Mean nearest-neighbour distance, density and formation energy of crystals of space group Ama2

We calculated the mean nearest-neighbour distance, density and formation energy of 16 crystals of space group Ama2 with r2SCAN. The runs were done in VASP. The table shows the results.

```json
[
  {"crystal": "In2CdTe4", "mean nearest-neighbour distance (Å)": 2.8007, "density (g/cm³)": 5.54, "formation energy (eV/atom)": -0.4928},
  {"crystal": "CdCu2SnTe4", "mean nearest-neighbour distance (Å)": 2.6472, "density (g/cm³)": 5.96, "formation energy (eV/atom)": -0.2639},
  {"crystal": "TaW2Mo", "mean nearest-neighbour distance (Å)": 2.6262, "density (g/cm³)": 16.05, "formation energy (eV/atom)": 0.1084},
  {"crystal": "CuAgHgGeTe4", "mean nearest-neighbour distance (Å)": 2.6175, "density (g/cm³)": 6.47, "formation energy (eV/atom)": -0.0841},
  {"crystal": "Ag2HgGeTe3Se", "mean nearest-neighbour distance (Å)": 2.6114, "density (g/cm³)": 6.40, "formation energy (eV/atom)": -0.1457},
  {"crystal": "WMo", "mean nearest-neighbour distance (Å)": 2.5957, "density (g/cm³)": 14.45, "formation energy (eV/atom)": 0.1176},
  {"crystal": "Zn2AlCuTe4", "mean nearest-neighbour distance (Å)": 2.5847, "density (g/cm³)": 5.42, "formation energy (eV/atom)": -0.4848},
  {"crystal": "In2CdS4", "mean nearest-neighbour distance (Å)": 2.4665, "density (g/cm³)": 4.25, "formation energy (eV/atom)": -0.7537},
  {"crystal": "CdAg2SnS4", "mean nearest-neighbour distance (Å)": 2.4563, "density (g/cm³)": 4.85, "formation energy (eV/atom)": -0.4501},
  {"crystal": "Ag2GePbS4", "mean nearest-neighbour distance (Å)": 2.3727, "density (g/cm³)": 5.69, "formation energy (eV/atom)": -0.4148},
  {"crystal": "Mg2AlAgS4", "mean nearest-neighbour distance (Å)": 2.3280, "density (g/cm³)": 2.95, "formation energy (eV/atom)": -1.2577},
  {"crystal": "BeCu2SnSe4", "mean nearest-neighbour distance (Å)": 2.3234, "density (g/cm³)": 5.45, "formation energy (eV/atom)": -0.4101},
  {"crystal": "Zn2GaAgS4", "mean nearest-neighbour distance (Å)": 2.3154, "density (g/cm³)": 4.40, "formation energy (eV/atom)": -0.7571},
  {"crystal": "Ga2HgS4", "mean nearest-neighbour distance (Å)": 2.3085, "density (g/cm³)": 4.84, "formation energy (eV/atom)": -0.6212},
  {"crystal": "Cu2ZnSnS4", "mean nearest-neighbour distance (Å)": 2.3024, "density (g/cm³)": 4.56, "formation energy (eV/atom)": -0.4914},
  {"crystal": "ZnBeGeSnP4", "mean nearest-neighbour distance (Å)": 2.2943, "density (g/cm³)": 4.05, "formation energy (eV/atom)": -0.2387}
]
```

- The formation energy ranges from -1.2577 eV/atom for Mg2AlAgS4 to 0.1176 eV/atom for WMo.
- The formation energy and the density tend to rise together. A higher formation energy mostly goes with a higher density.
- Compare ZnBeGeSnP4 and In2CdTe4. ZnBeGeSnP4 has a higher formation energy, -0.2387 eV/atom against -0.4928 eV/atom. Yet its density is lower, 4.05 g/cm³ against 5.54 g/cm³.
- The 7 crystals that contain sulfur have a mean formation energy of -0.6780 eV/atom. The others have a mean of -0.2105 eV/atom.